The following table reports the elastic constant C12 and volume per atom of 12 crystals of space group P4/mmm. All values were computed at the r2SCAN level with the unnamed plane-wave code.

```
crystal    C12 (GPa)  volume per atom (Å³)
Ba2ZrTiO6         95                 13.78
SrCaO2            64                 15.59
YInN2             74                 13.76
Al4GaIr5         204                 13.50
Ba2ZrHfO6         86                 14.72
AuPt             159                 16.32
Cu2PtW           244                 13.79
GaPb2SbO6        111                 12.52
ZrHfC2           127                 12.78
V2AlFe3          106                 11.63
NbW3             223                 16.33
YScN2             84                 13.13
```

A comparison of the volume per atom with the elastic constant C12 reveals no clear trend for the crystals listed. Among the crystals considered, NbW3 has the largest volume per atom (16.33 Å³) and V2AlFe3 the smallest (11.63 Å³). A similar volume per atom does not imply a similar elastic constant C12, as YInN2 (13.76 Å³, 74 GPa) and Cu2PtW (13.79 Å³, 244 GPa) show.